**Calculated band gaps for crystals of space group Imm2**

For 13 crystals of space group Imm2 we calculated the band gaps with TPSS in VASP 6.6.1, and the table collects the results. We took the structures as relaxed with PBE and did not relax them again. Keep in mind that the mean atomic mass comes from the formula, not from the calculations.

```
crystal      mean atomic mass (u)  band gap (eV)
GaIn2As2N                    77.2          0.000
Ga3Sb2As                     87.9          0.000
GeSb2Te3Se                  111.1          0.000
PtW3Si5                      98.6          0.000
ZnHg2Te3                    141.6          0.000
SiGe5                        65.2          0.240
Al2GaIn2Sb5                  96.2          0.262
Al2Ga2InSb5                  91.7          0.288
Sc2GeTe3Se                   89.2          0.328
Al2Ga2InAs5                  68.3          0.584
Al2GaSb3                     81.5          0.819
Al2Ga2InP5                   46.3          1.452
Mg5TeSe3S                    51.8          1.961
```

In general, a larger band gap comes with a lower mean atomic mass in this table, with some exceptions. One pair that breaks the pattern is Al2GaIn2Sb5 and GaIn2As2N. The band gap of Al2GaIn2Sb5 is 0.262 eV and that of GaIn2As2N is 0.000 eV, yet the mean atomic mass of Al2GaIn2Sb5, 96.2 u, is higher than the 77.2 u of GaIn2As2N. Going down a group gives a clean trend here: Al2Ga2InP5 1.452 eV, Al2Ga2InAs5 0.584 eV, Al2Ga2InSb5 0.288 eV. The band gap goes down each time. One caution: from calculations like these we cannot tell whether all of these crystals can be made, and some of them exist only on paper.